Listed below are 7 crystals of space group Immm together with their minimum direct gaps, as calculated with PBE0@PBE using GPAW 26.7.0. The structures were taken from an earlier relaxation with PBEsol. The mean atomic mass in the table is not a calculated result but follows directly from the chemical formula.

<table>
<tr><th>crystal</th><th>minimum direct gap (eV)</th><th>mean atomic mass (u)</th></tr>
<tr><td>HfGe3O8</td><td>4.12</td><td>43.70</td></tr>
<tr><td>Na4AgCl5</td><td>5.42</td><td>37.71</td></tr>
<tr><td>Mg2ZnO3</td><td>5.96</td><td>27.00</td></tr>
<tr><td>MgPb2Se2S</td><td>2.10</td><td>104.78</td></tr>
<tr><td>Li5BrCl4</td><td>7.67</td><td>25.64</td></tr>
<tr><td>Ca2ZnF6</td><td>8.58</td><td>28.84</td></tr>
<tr><td>Ca2BeF6</td><td>9.09</td><td>22.57</td></tr>
</table>

The table shows a tendency for the minimum direct gap to be smaller in crystals whose mean atomic mass is higher. The trend does not hold for Ca2ZnF6 and Mg2ZnO3. Although the mean atomic mass of Ca2ZnF6 is higher, at 28.84 u compared with 27.00 u, its minimum direct gap is larger: 8.58 eV against 5.96 eV. Of all entries, Ca2BeF6 shows the largest minimum direct gap and MgPb2Se2S the smallest, with values of 9.09 eV and 2.10 eV.